Below are band gaps for 10 crystals that contain aluminium. The values were computed with G0W0@r2SCAN, using VASP. All crystal structures come from a prior relaxation with HSE06. Unlike the other values, the mean atomic mass is not computed. It is derived from the formula.

| crystal | structure | mean atomic mass (u) | band gap (eV) |
|---|---|---|---|
| Al7GaP4N4 | P1 | 27 | 1.24 |
| Al5Ga3P4N4 | P1 | 33 | 1.33 |
| Al2CuAsSe2 | I-4m2 | 58 | 1.54 |
| Al3Ga3Sb2As3P | Cm | 66 | 1.55 |
| Al2CuAsTe2 | I-4m2 | 75 | 1.56 |
| Al4Sb2AsP | Cm | 57 | 1.60 |
| Al2CuAsS2 | I-4m2 | 43 | 1.73 |
| AlGa2As2P | Imm2 | 58 | 1.92 |
| LaAlAu2O4 | C2/m | 78 | 2.33 |
| Sc3Al4GaN8 | Cm | 27 | 4.48 |

Sc3Al4GaN8 has the largest band gap in the table (4.48 eV), Al7GaP4N4 the smallest (1.24 eV). Band gap and mean atomic mass show no clear relation in this table. Band gap shows no steady trend down the group in the series Al2CuAsS2 1.73 eV, Al2CuAsSe2 1.54 eV, Al2CuAsTe2 1.56 eV.

Synthesizability is not addressed here. Some of the crystals are known only on paper.